We calculated the effective electron mass and band gap of 17 crystals of three elements with PBE, using CP2K, and collect the values below. Before these calculations, all structures were relaxed with a different method, PBEsol.

```
crystal  structure  electron mass (mₑ)  band gap (eV)
Zn2SeS       P-4m2                0.14            1.6
CdSnO3         R32                0.15            0.5
ZrSO         I-4m2                0.18            0.3
GaBP2        P-4m2                0.25            0.4
ScInO3         R3c                0.40            2.9
PtSnS4        Imma                0.45            0.8
ZrHf2O6       C222                0.62            4.6
RbBF4         Cmcm                0.63            7.6
LiBF4         Cmcm                0.71            8.6
ZrHf3O8      I-42m                0.86            4.5
Al2PbO4       Ama2                0.93            4.0
SrSnO2      P2_1/m                0.97            1.8
KCr3O8        C2/m                1.12            0.5
TiSiO4      Pmn2_1                1.16            1.6
Ta3CuO8       Pmmn                1.50            0.4
LiCoO2        R-3m                1.57            1.1
YNbO4       P4/nbm                3.59            3.6
```

Sorting the crystals by effective electron mass gives no recognizable pattern in the band gap. YNbO4 reaches the largest effective electron mass in the table (3.59 mₑ), while Zn2SeS has the smallest (0.14 mₑ).